Here, 13 crystals of space group I-42d are listed with their formation energy and volume per atom. Each value was computed with HSE06 in VASP.

```json
[
  {"crystal": "AgInTe2", "formation energy (eV/atom)": -0.418, "volume per atom (Å³)": 34.2},
  {"crystal": "AlCuTe2", "formation energy (eV/atom)": -0.513, "volume per atom (Å³)": 27.7},
  {"crystal": "CuSbN2", "formation energy (eV/atom)": 0.566, "volume per atom (Å³)": 13.4},
  {"crystal": "GaCuTe2", "formation energy (eV/atom)": -0.428, "volume per atom (Å³)": 27.6},
  {"crystal": "CuBS2", "formation energy (eV/atom)": -0.457, "volume per atom (Å³)": 14.1},
  {"crystal": "AlAuSe2", "formation energy (eV/atom)": -0.609, "volume per atom (Å³)": 24.2},
  {"crystal": "InCuTe2", "formation energy (eV/atom)": -0.432, "volume per atom (Å³)": 30.5},
  {"crystal": "GaAuTe2", "formation energy (eV/atom)": -0.326, "volume per atom (Å³)": 29.9},
  {"crystal": "GaAgSe2", "formation energy (eV/atom)": -0.585, "volume per atom (Å³)": 25.1},
  {"crystal": "Zn2SiO4", "formation energy (eV/atom)": -2.183, "volume per atom (Å³)": 11.5},
  {"crystal": "MgHgS2", "formation energy (eV/atom)": -0.878, "volume per atom (Å³)": 24.2},
  {"crystal": "ZnP2C", "formation energy (eV/atom)": 0.495, "volume per atom (Å³)": 24.9},
  {"crystal": "MgSiAs2", "formation energy (eV/atom)": -0.413, "volume per atom (Å³)": 23.3}
]
```

In this table, the formation energy and the volume per atom are not clearly related. AgInTe2 and MgSiAs2 have nearly the same formation energy, -0.418 eV/atom and -0.413 eV/atom. Their volume per atom, however, is clearly different: 34.2 Å³ against 23.3 Å³.